We calculated the maximum gap near the Fermi level and maximum atomic spin moment of 13 point defects in crystals that contain oxygen with r2SCAN0, using the unnamed code. The values are collected below. The crystal structures were relaxed beforehand with PBE.

```
crystal    crystal structure                                             defect  max. gap near the Fermi level (eV)  max. spin moment of an atom (μB)
Sc2ZnGeO6                 R3                                            4.17% F                                2.52                              0.16
AlGaIn2O6                 R3                         Hg-doped, cell of 40 atoms                                2.18                              0.18
SiO2                      C2                         Al-doped, cell of 24 atoms                                6.76                              0.21
Al2GaInO6                 Cm                         Hg-doped, cell of 30 atoms                                2.30                              0.23
CsNaH2O2                  Pm                       Na vacancy, cell of 47 atoms                                3.77                              0.29
ScGaCu2O4              P-3m1                       Ga vacancy, cell of 31 atoms                                1.76                              0.31
Lu2TaNbO8                 P2  Ta-on-Lu antisite (site 1 of 2), cell of 24 atoms                                3.71                              0.37
Ba2HfTiO6               Amm2                          F-doped, cell of 40 atoms                                3.04                              0.40
Li2PdO2                 Immm                                            4.17% N                                3.48                              0.55
Sc2P3H3O9             P6_3/m                       Sc vacancy, cell of 33 atoms                                4.69                              0.56
ZrTiPb2O6               P4mm                          N-doped, cell of 40 atoms                                2.29                              0.65
Al2O3                   Pbcn                       Al vacancy, cell of 39 atoms                                5.41                              0.68
LiCrO2                  C2/m                          F-doped, cell of 32 atoms                                2.47                              2.75
```

No clear trend connects the maximum gap near the Fermi level with the maximum atomic spin moment here. Among the 3 crystals that contain gallium, the maximum gap near the Fermi level averages 2.08 eV. The other crystals average 3.81 eV. Al-doped SiO2 has the largest maximum gap near the Fermi level, at 6.76 eV. The Ga vacancy in ScGaCu2O4 has the smallest, at 1.76 eV.